# Calculation results for crystals of space group I4/mmm, maximum atomic spin moment and density of states near the Fermi level

This table holds calculated maximum atomic spin moment and density of states near the Fermi level for 10 crystals of space group I4/mmm. The method was WC, run in FLEUR. All structures had first been relaxed with PBE. The mean atomic mass is not a calculated result. It follows from the formula.

```
crystal,mean atomic mass (u),max. spin moment of an atom (μB),DOS within 0.2 eV of the Fermi level (states/eV per atom)
Zr2CrN3,46.08,2.61,0.34
Fe2Au3,140.52,2.93,0.75
CoCu2,62.01,1.66,0.84
Co2Cu,60.47,1.61,0.96
MnNi4Ag3,76.67,3.61,0.99
AlCo2Cu2,54.39,0.70,1.02
Fe2Co3,57.70,2.53,1.05
Fe2Pd3Pt2,117.30,2.89,1.35
MnNi2Pd,69.69,3.50,1.41
Ni2Cu,60.31,0.48,1.45
```

The density of states near the Fermi level ranges from 0.34 states/eV per atom for Zr2CrN3 to 1.45 states/eV per atom for Ni2Cu. Sorting by the density of states near the Fermi level does not sort the maximum atomic spin moment in any clear way.